# Crystals that contain gallium: Poisson's ratio and mean nearest-neighbour distance

For 11 crystals that contain gallium, we calculated Poisson's ratio and mean nearest-neighbour distance with LDA in VASP. The results are in the table. The column with mean atomic mass needs no calculation. The formula fixes it. Calculations like these cannot tell whether each crystal can be made. Some of them exist only on paper.

| crystal | Poisson's ratio | mean atomic mass (u) | mean nearest-neighbour distance (Å) |
|---|---|---|---|
| GaInAg2Te4 (Fmm2) | 0.3618 | 114 | 2.6686 |
| YScGa2N4 (P2/m) | 0.3294 | 41 | 2.1698 |
| Ga2NiRu (P4/mmm) | 0.3191 | 75 | 2.5145 |
| YScGaInN4 (P2/m) | 0.3189 | 47 | 2.2561 |
| ScAlGaInO6 (R3) | 0.3148 | 35 | 1.9489 |
| GaInN2 (Pmn2_1) | 0.2982 | 53 | 1.9737 |
| GaTlSe2 (I4/mcm) | 0.2929 | 108 | 2.6072 |
| AlGaIn2Sb3As (Pmm2) | 0.2870 | 96 | 2.6052 |
| AlGaIn2SbAs3 (Pm) | 0.2852 | 84 | 2.5153 |
| Ga3InSbP3 (R3m) | 0.2664 | 67 | 2.4176 |
| GaBSbP (P3m1) | 0.2134 | 58 | 2.1347 |

Knowing the mean nearest-neighbour distance of a crystal here does not tell much about its Poisson's ratio. Of all crystals here, GaInAg2Te4 has the highest Poisson's ratio (0.3618) and GaBSbP the lowest Poisson's ratio (0.2134). The 4 crystals that contain antimony have a mean Poisson's ratio of 0.2630. For the others, the mean is 0.3193.